We consider 12 crystals that contain oxygen. Their band gaps, given in the table, are results of optB86b-vdW calculations carried out in VASP. The geometries were not optimized anew: they had been relaxed beforehand with r2SCAN+D3(BJ). The column of mean atomic masses is derived from the formulas and not from the calculations.

```
crystal         structure  band gap (eV)  mean atomic mass (u)
BiBrO              P4/nmm            2.2                101.63
NbI2O                  C2            0.8                 90.68
InAgO2             P4/mmm            0.0                 63.67
MgCd2SnO4            Amm2            0.6                 53.98
GaAgO2             P4/mmm            0.0                 52.40
ScAgO2             P4/mmm            0.0                 46.21
AlAgO2             P4/mmm            0.0                 41.71
AlClO                Pmmn            5.9                 26.14
CO2                  R-3c            6.7                 14.67
PH20C20S12O4F6        P-1            0.0                 13.56
H5C9SClO              P-1            1.3                 11.57
H4C9N2O              C2/m            1.4                  9.76
```

No clear tendency links the band gap with the mean atomic mass in this set of crystals. Grouping the table, we obtain a mean band gap of 0.0 eV for the 4 crystals that contain silver and of 2.4 eV for all others. Whether each of these crystals can be made is not settled by calculations of this kind. Some of them exist only on paper.